The table holds calculated effective electron mass, minimum direct gap and effective hole mass. It covers 9 crystals that contain tin. The method is optB88-vdW, and the program is VASP. The structures used here come from an earlier relaxation with PBEsol. The mean atomic mass is derived from the formula, not from the calculations.

| crystal | structure | mean atomic mass (u) | electron mass (mₑ) | minimum direct gap (eV) | hole mass (mₑ) |
|---|---|---|---|---|---|
| Hf2SnO6 | P-3m1 | 63.52 | 0.6 | 3.15 | 0.99 |
| MgSnO3 | R-3 | 38.20 | 0.3 | 3.04 | 1.88 |
| Lu2Sn2O7 | C2/m | 63.58 | 0.4 | 2.74 | 2.15 |
| ZrSnPb2O6 | I4/m | 72.03 | 0.3 | 2.52 | 0.87 |
| Ce2SnO6 | P-3m1 | 54.99 | 2.3 | 1.63 | 2.16 |
| ZnSnO3 | R-3 | 46.42 | 0.2 | 1.62 | 2.76 |
| SiSn3O8 | C2/m | 42.68 | 0.2 | 1.46 | 1.52 |
| LaNbSn2O6 | Fm-3m | 56.52 | 0.3 | 1.25 | 0.47 |
| MgCu2SnS4 | I-4 | 49.79 | 0.1 | 0.38 | 0.30 |

The minimum direct gap ranges from 0.38 eV for MgCu2SnS4 to 3.15 eV for Hf2SnO6. A larger minimum direct gap tends to go with a larger effective electron mass. Compare MgSnO3 with Ce2SnO6. The minimum direct gap of MgSnO3, 3.04 eV, is larger than the 1.63 eV of Ce2SnO6. The effective electron mass of MgSnO3, 0.3 mₑ, is smaller than the 2.3 mₑ of Ce2SnO6. This goes against the tendency. Ce2SnO6 and ZnSnO3 share almost the same minimum direct gap: 1.63 eV against 1.62 eV. Their effective electron mass differs clearly: 2.3 mₑ against 0.2 mₑ.